## Calculated substitution energy and density of states near the Fermi level of point defects in crystals that contain nitrogen

For 15 point defects in crystals that contain nitrogen, the substitution energy and density of states near the Fermi level were calculated in VASP with r2SCAN, and the table collects the results.

```
crystal    crystal structure                      defect  substitution energy (eV)  DOS within 0.4 eV of the Fermi level (states/eV per atom)
Zr3CN                    R3c   F-doped, cell of 30 atoms                      -2.7                                                       0.53
BaN2                    C2/c   C-doped, cell of 24 atoms                       0.1                                                       0.49
WN                   WC type  Ni-doped, cell of 36 atoms                      -1.5                                                       0.43
MoN                 P6_3/mmc  Pt-doped, cell of 32 atoms                       4.4                                                       0.40
Zr2InN              P6_3/mmc   P-doped, cell of 32 atoms                       1.9                                                       0.40
TiN                rock salt   C-doped, cell of 32 atoms                       1.5                                                       0.39
ZrHfTi2N4               C2/m  Bi-doped, cell of 32 atoms                       8.4                                                       0.37
TiNb2N3                 Cmcm   V-doped, cell of 24 atoms                       1.3                                                       0.35
Hf2InN              P6_3/mmc   W-doped, cell of 32 atoms                       2.9                                                       0.35
Zr2HfTiN4               P2/m  Pb-doped, cell of 32 atoms                       7.6                                                       0.34
ZrHf3N4               P4/mmm   O-doped, cell of 32 atoms                      -1.2                                                       0.32
TiTaNb2N4               P3m1  Bi-doped, cell of 32 atoms                       7.5                                                       0.31
W2MoN3                 P-6m2  Sb-doped, cell of 24 atoms                      -0.1                                                       0.29
HfNbCN                   R3m  Zr-doped, cell of 28 atoms                      -1.2                                                       0.29
YZrN2                   R-3m  Ti-doped, cell of 28 atoms                       0.8                                                       0.24
```

The density of states near the Fermi level ranged from 0.24 states/eV per atom for Ti-doped YZrN2 to 0.53 states/eV per atom for F-doped Zr3CN. No clear relation between substitution energy and density of states near the Fermi level showed up in this table.

Defect energies were for neutral defects, with atoms exchanged with the pure elements.